## Table: shear modulus, elastic constant C44, Poisson's ratio and longitudinal speed of sound for crystals that contain ruthenium

Here are the calculated shear modulus, elastic constant C44, Poisson's ratio and longitudinal speed of sound for 16 crystals that contain ruthenium, obtained with LDA in SIESTA 5.4.2.

```
crystal      structure  shear modulus (GPa)  C44 (GPa)  Poisson's ratio  longitudinal speed of sound (km/s)
Ni2RuGe6         P-3m1                29.27       30.6             0.40                                4.73
Al2Ru     antifluorite                42.47       40.3             0.36                                5.99
Al6Ni2Ru         P-3m1                49.43       50.0             0.32                                6.41
ScRu         CsCl type                61.47       49.9             0.34                                5.69
Ru2P      antifluorite                62.28       32.1             0.40                                6.21
ZrRu         CsCl type                89.44       72.4             0.32                                5.90
Ga2CoRu        Heusler                95.84      106.6             0.31                                5.85
AlRu2Mo        Heusler                99.86      125.9             0.34                                6.49
Ga2RhRu        Heusler               105.96      106.9             0.30                                5.85
HfRu         CsCl type               108.12       88.6             0.30                                5.12
RuSi             P2_13               115.67      147.6             0.29                                6.82
Al2NiRu         P4/mmm               117.01      125.3             0.26                                7.08
AlRu         CsCl type               119.43      138.4             0.28                                6.87
RuS2              Pa-3               137.49      108.5             0.23                                7.82
NiRu            P4/mmm               139.34      204.9             0.31                                6.62
RuO2              Pa-3               172.04      188.0             0.29                                8.44
```

As a tendency, a higher shear modulus goes with a higher elastic constant C44. An exception is RuS2: its shear modulus is higher than that of RuSi (137.49 GPa against 115.67 GPa), yet its elastic constant C44 is lower (108.5 GPa against 147.6 GPa). A further exception is Ru2P compared with Al6Ni2Ru. Ru2P has the higher shear modulus (62.28 GPa versus 49.43 GPa), while its elastic constant C44 of 32.1 GPa is lower than that of Al6Ni2Ru, which is 50.0 GPa. The elastic constant C44 is highest for NiRu (204.9 GPa) and lowest for Ni2RuGe6 (30.6 GPa). With shear moduli of 137.49 GPa and 139.34 GPa, RuS2 and NiRu are close in shear modulus, yet their elastic constants C44 of 108.5 GPa and 204.9 GPa are not.